### Calculated substitution energy, distance to the site's neighbours and maximum gap near the Fermi level for calcium-doped crystals

This table collects calculated substitution energy, distance to the site's neighbours and maximum gap near the Fermi level for 16 calcium-doped crystals. The calculations used PBE and were carried out in VASP.

| crystal | crystal structure | defect | substitution energy (eV) | mean distance to neighbours (Å) | max. gap near the Fermi level (eV) |
|---|---|---|---|---|---|
| YSc2InN4 | I4/mmm | Ca-doped, cell of 32 atoms | 2.421 | 2.4640 | 0.86 |
| Na3WN3 | Cc | Ca-doped, cell of 28 atoms | −1.037 | 2.4193 | 1.53 |
| YScN2 | P3m1 | Ca-doped, cell of 36 atoms | 2.875 | 2.4490 | 0.26 |
| K2PH4N | Pm | Ca-doped, cell of 32 atoms | −0.180 | 3.0896 | 1.95 |
| NaNO3 | R-3c | Ca-doped, cell of 40 atoms | −1.253 | 2.3842 | 2.89 |
| BaPt2S3 | P4_12_12 | Ca-doped, cell of 24 atoms | 0.823 | 3.4695 | 1.03 |
| ScAl3N4 | Cm | Ca-doped, cell of 32 atoms | 3.893 | 2.2153 | 2.50 |
| BaSrF4 | R-3m | Ca-doped, cell of 24 atoms | 0.325 | 2.4998 | 6.34 |
| BaNaPdH3 | P6_3/mmc | Ca-doped, cell of 36 atoms | −0.003 | 2.3552 | 1.16 |
| NaLiC2 | Imm2 | Ca-doped, cell of 32 atoms | 0.530 | 2.5402 | 2.98 |
| Sr2HfO4 | Pbam | Ca-doped, cell of 28 atoms | −0.276 | 2.5292 | 3.50 |
| Y4ZrHfO10 | Amm2 | Ca-doped, cell of 32 atoms | 4.013 | 2.3535 | 4.44 |
| Na3Sb | P6_3/mmc | Ca-doped, cell of 24 atoms | 0.027 | 3.4674 | 0.34 |
| Li2BrCl | P4/mmm | Ca-doped, cell of 32 atoms | 1.698 | 2.8176 | 5.01 |
| K2TaNbO6 | Fm-3m | Ca-doped, cell of 30 atoms | −1.823 | 2.7917 | 1.74 |
| Sr2TiSnO6 | I4/m | Ca-doped, cell of 40 atoms | 0.216 | 2.8179 | 2.82 |

The data give no clear connection between substitution energy and distance to the site's neighbours.

All defects are neutral. Their energies refer to atoms exchanged with the pure elements.